Screening of crystals of space group P2_1/c that contain silicon: formation energy, net spin moment per atom and volume per atom

Calculations with PBE in VASP provided the formation energy, net spin moment per atom and volume per atom of 8 crystals of space group P2_1/c that contain silicon, which are presented in the following table. Unlike the other columns, the mean atomic mass is not a result of the calculations but is obtained from the formula of each crystal.

```
crystal      formation energy (eV/atom)  mean atomic mass (u)  net moment per atom (μB)  volume per atom (Å³)
La2MnPdSi2                       -0.635                  82.6                      0.00                  21.5
BaCoSi                           -0.145                  74.8                      0.00                  25.1
BaFeSi                           -0.134                  73.8                      0.57                  25.5
La2Co3Si2                        -0.516                  73.0                      0.07                  18.4
La2AlFe3Si                       -0.215                  71.5                      0.74                  20.3
BaCo2Si2                         -0.471                  62.3                      0.00                  18.4
Cr2FeSi2P10                      -0.180                  35.0                      0.27                  15.6
VSiB3                            -0.178                  22.3                      0.00                   9.3
```

The data do not indicate a systematic dependence of the net spin moment per atom on the formation energy. The mean net spin moment per atom is 0.53 μB for the 3 entries that contain iron and 0.01 μB for all other entries.